Calculated maximum gap near the Fermi level and maximum atomic spin moment for point defects in crystals that contain selenium

The table below lists the maximum gap near the Fermi level and maximum atomic spin moment of 6 point defects in crystals that contain selenium. All values were calculated with HSE06+D3(BJ) in VASP 6.6.1. The crystal structures were relaxed beforehand with PBEsol, a different method from the one used for the values here.

| crystal | crystal structure | defect | max. gap near the Fermi level (eV) | max. spin moment of an atom (μB) |
|---|---|---|---|---|
| Mg4TeSe3 | P-43m | Sb-doped, cell of 32 atoms | 1.21 | 0.30 |
| GaSe | – | Sn-doped, sheet, cell of 36 atoms | 1.93 | 0.16 |
| Ga2In2TeSe3 | – | 16.7% As, sheet | 1.46 | 0.22 |
| Gd2SeO2 | P-3m1 | 25% F | 2.62 | 6.84 |
| Ga2SeS | – | Ga vacancy (next to 1 Ga and 3 S), sheet, cell of 35 atoms | 1.66 | 0.12 |
| Ba2GeTe2Se2 | P2_1/m | Bi-doped, cell of 28 atoms | 0.79 | 0.46 |

The largest maximum gap near the Fermi level in the table belongs to Gd2SeO2 with 25% F (2.62 eV). The smallest maximum gap near the Fermi level belongs to Bi-doped Ba2GeTe2Se2 (0.79 eV). For these crystals the maximum atomic spin moment and the maximum gap near the Fermi level appear unrelated, at least in any way that is clear from the table.